### Formation energy, estimated Vickers hardness and transverse speed of sound: results for crystals that contain indium

Calculations with PET-OMat-S in UPET 0.3.1 gave formation energy, estimated Vickers hardness and transverse speed of sound for 15 crystals that contain indium, as tabulated below.

```
crystal              formation energy (eV/atom)  estimated Vickers hardness (GPa)  transverse speed of sound (km/s)
Al3Ga3In2N8 (Pm)                        −0.6685                              13.9                               4.2
AlInAs2 (Pmn2_1)                        −0.3459                               4.7                               2.6
AlGa2In3As6 (P1)                        −0.2956                               4.5                               2.4
Ga3In2As3P2 (Cm)                        −0.2953                               5.3                               2.7
GaIn2As3 (I-4m2)                        −0.2501                               4.2                               2.3
In3AsP2 (Cc)                            −0.2291                               4.5                               2.5
In4As3P (R3m)                           −0.2277                               4.1                               2.3
Al2In4Sb3As3 (P3m1)                     −0.1833                               3.6                               2.2
Al4In4Sb5As3 (Pmm2)                     −0.1824                               3.8                               2.3
Al2In2Sb3As (Fmm2)                      −0.1646                               3.7                               2.3
AlGaIn2Sb3As (Cm)                       −0.1616                               3.6                               2.2
In3SbAsP (Cm)                           −0.1561                               3.7                               2.2
GaInAsN (Pmm2)                          −0.0077                               4.2                               2.2
Ga2InBSb4 (Pmm2)                         0.1288                               4.1                               2.2
In4BSb5 (R3m)                            0.1580                               2.6                               1.8
```

Formation energy and transverse speed of sound tend to move in opposite directions: where formation energy is higher, transverse speed of sound is usually lower. An exception: Al2In2Sb3As has a formation energy of −0.1646 eV/atom against −0.1833 eV/atom for Al2In4Sb3As3, so the higher value, but a transverse speed of sound of 2.3 km/s against 2.2 km/s, which is higher. The 7 crystals that contain antimony have a mean formation energy of −0.0802 eV/atom. The others average −0.2900 eV/atom. At the top of the formation energy range is In4BSb5 with 0.1580 eV/atom. At the bottom is Al3Ga3In2N8 with −0.6685 eV/atom.